Computed minimum direct gaps for crystals that contain hafnium

I've put the minimum direct gaps of 10 crystals that contain hafnium into the table below. The figures come from PBEsol calculations run in VASP 6.6.1. The structures had already been relaxed with LDA before any of these calculations. Unlike the other values, the mean atomic mass does not depend on the calculations, only on the formula.

| crystal | structure | minimum direct gap (eV) | mean atomic mass (u) |
|---|---|---|---|
| Ba3HfO5 | I4/mcm | 2.69 | 74.5 |
| Sr2HfPbO6 | I4/m | 2.70 | 65.7 |
| ZrHfIn4Si2O14 | Cm | 2.92 | 45.9 |
| Y2Hf2O7 | Fd-3m | 3.07 | 58.8 |
| BaSrHf2O6 | P4/mmm | 3.86 | 67.8 |
| SrCaHf2O6 | I-42m | 4.23 | 58.1 |
| Sr2HfSnO6 | I4/m | 4.49 | 56.8 |
| HfSi3O8 | R3m | 4.67 | 32.6 |
| Y4ZrHfSi2O14 | Cm | 4.72 | 41.2 |
| Sc4ZrHfSi2O14 | Cm | 4.75 | 33.2 |

In most cases a larger minimum direct gap goes with a lower mean atomic mass, although there are exceptions. Take BaSrHf2O6 and ZrHfIn4Si2O14, which do not fit: the minimum direct gap of BaSrHf2O6 is larger (3.86 eV, against 2.92 eV for ZrHfIn4Si2O14), whilst its mean atomic mass is higher (67.8 u, against 45.9 u). Split the table into the 4 crystals that contain silicon and the rest, and the mean minimum direct gap is 4.26 eV in the first group and 3.51 eV in the second.